Worked example: shear modulus, elastic constant C33, elastic constant C12 and elastic constant C11 of crystals that contain aluminium

Below are 8 crystals that contain aluminium. For each one the shear modulus, elastic constant C33, elastic constant C12 and elastic constant C11 were calculated with SCAN, using VASP 6.6.1.

| crystal | shear modulus (GPa) | C33 (GPa) | C12 (GPa) | C11 (GPa) |
|---|---|---|---|---|
| AlSb (wurtzite) | 31.88 | 119.4 | 37.59 | 103 |
| Al3BiSbP (P3m1) | 32.99 | 123.7 | 37.15 | 107 |
| Al2InAsP2 (I-4m2) | 33.52 | 114.6 | 32.54 | 147 |
| Al4Sb3As (I-42m) | 34.97 | 92.5 | 44.31 | 93 |
| Al3SbAs2 (P3m1) | 39.78 | 138.4 | 40.07 | 127 |
| AlAs (wurtzite) | 43.98 | 164.6 | 51.76 | 142 |
| Al2BAsP2 (I-4m2) | 62.23 | 197.8 | 32.24 | 188 |
| YAlO3 (R32) | 84.15 | 235.4 | 157.34 | 344 |

Of all the crystals, YAlO3 has the highest elastic constant C33. It is 235.4 GPa. At the other end stands Al4Sb3As, with 92.5 GPa. There is a trend. A higher shear modulus tends to go with a higher elastic constant C33.

Al4Sb3As has a higher shear modulus than AlSb (34.97 GPa against 31.88 GPa). Yet its elastic constant C33 is lower: 92.5 GPa against 119.4 GPa. 4 crystals in the table contain antimony. Their mean elastic constant C33 is 118.5 GPa. The other crystals have a mean elastic constant C33 of 178.1 GPa.